# Point defects in crystals that contain germanium: density of states near the Fermi level and outward shift of the neighbours

The table below holds calculated values of density of states near the Fermi level and outward shift of the neighbours for 12 point defects in crystals that contain germanium. All of them come from PBE runs in VASP 6.6.1.

| crystal | crystal structure | defect | DOS within 0.4 eV of the Fermi level (states/eV per atom) | mean outward shift of neighbours (Å) |
|---|---|---|---|---|
| Si3GeSn2C4 | Cm | Ge-on-Si antisite (next to 2 C), cell of 30 atoms | 0.10 | 0.08 |
| Si2GeC | P6_3mc | Si vacancy (4-fold site), cell of 31 atoms | 0.18 | 0.12 |
| WSiGe | I4mm | Si-on-Ge antisite, cell of 27 atoms | 0.21 | -0.03 |
| Si2Ge2SnC | Imm2 | Ge-on-Sn antisite, cell of 30 atoms | 0.22 | -0.15 |
| PdPtGe | Pm | Pt vacancy (site 1 of 3), cell of 26 atoms | 0.25 | 0.00 |
| SiGeSn2 | R3m | Sn vacancy (next to 1 Si and 3 Sn), cell of 27 atoms | 0.27 | -0.54 |
| W2MoSi4Ge2 | Cm | Si vacancy (next to 5 Ge and 5 W), cell of 26 atoms | 0.35 | -0.03 |
| Pt4SiGe | C2/m | Pt-on-Ge antisite, cell of 24 atoms | 0.41 | 0.07 |
| GeSb2Te4 | R-3m | Ge vacancy, cell of 27 atoms | 0.45 | -0.05 |
| V4GeS8 | F-43m | S vacancy (4-fold site), cell of 25 atoms | 0.49 | 0.03 |
| MgMnGe | P4/nmm | Ge-on-Mn antisite, cell of 24 atoms | 0.54 | 0.05 |
| Ti2SiGe | Pmmm | Ti vacancy (site 2 of 2), cell of 31 atoms | 0.70 | -0.03 |

The Ti vacancy in Ti2SiGe has the highest density of states near the Fermi level in the table, 0.70 states/eV per atom, and the Ge-on-Si antisite in Si3GeSn2C4 the lowest, 0.10 states/eV per atom. The density of states near the Fermi level and the outward shift of the neighbours show no clear relation in this table.